Table of density, minimum optical phonon frequency and band gap for crystals of space group P4mm

The values of density, minimum optical phonon frequency and band gap shown here for 9 crystals of space group P4mm come from PBEsol calculations carried out in SIESTA. The mean atomic mass depends only on the formula, so it is not an outcome of the calculations.

```
crystal     density (g/cm³)  mean atomic mass (u)  min. optical phonon at Γ (cm⁻¹)  band gap (eV)
PbTiO3                 8.14                    61                             74.2           1.68
ZrSnO3                 5.99                    52                           -103.0           1.30
TiAlCoPt              10.05                    82                            136.1           0.00
WMoO6                  5.58                    47                           -129.1           0.00
NaBiBr2F2              6.16                    72                             38.9           1.51
Sr2ZrHfO6              6.44                    54                             49.1           3.36
BaTiO3                 6.09                    47                           -115.2           1.76
Re2MoSeO12             5.39                    46                           -212.4           0.00
TiGeO3                 4.55                    34                            -87.3           1.60
```

Of all the entries, TiAlCoPt comes out with the highest minimum optical phonon frequency (136.1 cm⁻¹) and Re2MoSeO12 with the lowest minimum optical phonon frequency (-212.4 cm⁻¹). Broadly speaking, crystals whose density is higher mostly have a higher minimum optical phonon frequency too. This does not hold for WMoO6 and TiGeO3. The density of WMoO6 is higher (5.58 g/cm³ against 4.55 g/cm³), but its minimum optical phonon frequency of -129.1 cm⁻¹ is lower than the -87.3 cm⁻¹ of TiGeO3. The density of NaBiBr2F2 and of BaTiO3 is nearly identical, at 6.16 g/cm³ and 6.09 g/cm³, yet the minimum optical phonon frequency is 38.9 cm⁻¹ for NaBiBr2F2 and -115.2 cm⁻¹ for BaTiO3. In the table below, any negative phonon frequency should be read as an imaginary one. Such a mode shows that the structure is not stable as it stands.